Crystals that contain silicon: minimum direct gaps

For 17 crystals that contain silicon, the minimum direct gaps were calculated with PW91 using FLEUR MaX-R8.1, and the results are given below. These calculations were performed on structures that had already been relaxed at the PBEsol level. Unlike the other columns, the mean atomic mass is determined by the composition alone and does not come from the calculations.

```
crystal               mean atomic mass (u)  minimum direct gap (eV)
ZrSiC2 (P6_3mc)                      35.83                     0.70
Si4GeSn (Imm2)                       50.61                     0.31
SiGe3O8 (Immm)                       31.16                     2.31
Si7Sn (P-4m2)                        39.41                     0.36
SiC (zinc blende)                    20.05                     4.58
Si3GeO8 (Immm)                       23.74                     3.94
Mg2Si (antifluorite)                 25.56                     1.96
CrSi2 (P6_422)                       36.06                     0.56
SiGeSn2O8 (Pmmm)                     38.84                     1.12
FeSi (P2_13)                         41.97                     0.18
ZrSiO4 (Cmmm)                        30.55                     1.47
SiGe (wurtzite)                      50.36                     0.44
OsSi (P2_13)                        109.16                     0.57
SiO2 (P3_121)                        20.03                     6.13
SiO2 (I4_1/amd)                      20.03                     6.82
SiGe (P3m1)                          50.36                     0.78
Si3Sn (R3m)                          50.74                     0.36
```

For most crystals in the table, a larger minimum direct gap is accompanied by a lower mean atomic mass. Against this tendency, the mean atomic mass of OsSi (109.16 u) is higher than that of FeSi (41.97 u), even though the minimum direct gap of OsSi (0.57 eV) is larger than that of FeSi (0.18 eV). Among the listed crystals, the minimum direct gap of SiO2 (I4_1/amd) is largest and that of FeSi is smallest, with 6.82 eV and 0.18 eV respectively. When the table is divided into the 6 crystals that contain oxygen and the rest, mean values of the minimum direct gap of 3.63 eV and 0.98 eV are found. A similar minimum direct gap does not imply a similar mean atomic mass, as seen for CrSi2 (0.56 eV, 36.06 u) and OsSi (0.57 eV, 109.16 u).